The minimum direct gaps of crystals of space group P2_1/c

For this report, the minimum direct gaps of 8 crystals of space group P2_1/c were calculated with PBE0+D3(BJ) using the unnamed plane-wave code, and the results are collected in the following table. The geometries were not relaxed as part of these calculations, but had been relaxed beforehand with PBEsol. The mean atomic mass is included for comparison, and it is obtained from the chemical formula rather than from the calculations.

```
crystal,mean atomic mass (u),minimum direct gap (eV)
LaScAl2O6,33.4,5.91
TiSiO4,23.3,3.94
ScAl2BiO6,40.4,3.68
ScAl2InO6,31.0,4.99
SiGeO4,27.5,4.81
ZrSiO4,30.6,5.16
YScAl2O6,28.4,5.72
LuScAl2O6,37.0,5.57
```

Knowing the mean atomic mass of a crystal in this table does not give a clear indication of its minimum direct gap. At 5.91 eV, the minimum direct gap of LaScAl2O6 is the largest in the table, whereas ScAl2BiO6 has the smallest minimum direct gap, with 3.68 eV.